Computed minimum direct gaps for crystals of space group P2_1/m

Listed here are 8 crystals of space group P2_1/m together with their minimum direct gaps, which were computed with PBE0@PBE using GPAW 26.7.0. Each structure entered these calculations after a prior relaxation with PBEsol. The mean atomic mass listed in the table is not a result of the calculations but follows directly from the chemical formula.

```
crystal  mean atomic mass (u)  minimum direct gap (eV)
Sb4SeS5                    73                     2.30
AlBiS3                     66                     2.78
InBiS3                     84                     2.88
MgSnO2                     44                     3.90
HfSnO4                     60                     5.11
Y2O3                       45                     5.29
TaNbO5                     51                     5.32
RbSO2F                     34                     6.51
```

In general, a higher mean atomic mass goes along with a smaller minimum direct gap in this set. This is not without exceptions. TaNbO5, whose mean atomic mass of 51 u is higher than that of MgSnO2 (44 u), has a minimum direct gap of 5.32 eV, which is larger than the 3.90 eV of MgSnO2. The 5 crystals that contain oxygen have a mean minimum direct gap of 5.23 eV, while the remaining ones average 2.65 eV.